This table holds lattice parameter a, c-axis product of resistivity and mean free path and c-axis phonon-limited resistivity at 300 K of 8 crystals of space group P3m1 that contain carbon, each computed with r2SCAN using the unnamed plane-wave code.

| crystal | a (Å) | c-axis product of resistivity and mean free path (×10⁻¹⁶ Ω m²) | c-axis phonon-limited resistivity at 300 K (μΩ cm) |
|---|---|---|---|
| Ta2NbCN2 | 2.976 | 121.7 | 176 |
| TaMo2CN2 | 2.915 | 20.6 | 42 |
| ZrNbCN | 3.140 | 17.4 | 16 |
| TaSiC2 | 3.217 | 15.0 | 78 |
| HfTaCN | 3.110 | 14.3 | 19 |
| WMoGeC | 3.008 | 10.8 | 15 |
| ZrHfCN | 3.208 | 8.3 | 20 |
| NbVBC | 3.244 | 7.7 | 12 |

The lattice parameter a is largest for NbVBC and smallest for TaMo2CN2, at 3.244 Å and 2.915 Å. Crystals with a larger c-axis product of resistivity and mean free path mostly have a smaller lattice parameter a. ZrNbCN and WMoGeC run against this: ZrNbCN has the larger c-axis product of resistivity and mean free path (17.4 ×10⁻¹⁶ Ω m² against 10.8 ×10⁻¹⁶ Ω m²), yet its lattice parameter a is larger, 3.140 Å against 3.008 Å. Calculations like these leave open whether each crystal can be made. A few have never existed outside of paper.